## Computed values of band gaps for crystals of space group I4mm that contain oxygen

The table below lists the band gaps of 11 crystals of space group I4mm that contain oxygen, as calculated with LDA in GPAW 26.7.0. Before the calculations, the structures were relaxed with PBEsol. The mean atomic mass is not a result of the calculations but follows directly from the chemical formula.

```
crystal    mean atomic mass (u)  band gap (eV)
NbMoO5                       38          0.000
TiNbSn2O6                    47          0.000
NbSnPb2O6                    72          0.000
CdCu2WO4                     61          0.430
TaNbO5                       51          1.215
ZrWO5                        51          1.298
HfWO5                        63          1.406
ZrTiSn2O6                    47          1.435
ZrTiGe2O6                    38          1.500
BaTi2PbO6                    54          1.873
ZrHfPb2O6                    78          2.111
```

The 4 crystals that contain niobium have a mean band gap of 0.304 eV, compared with 1.436 eV for the others. In these data the mean atomic mass shows no consistent dependence on the band gap.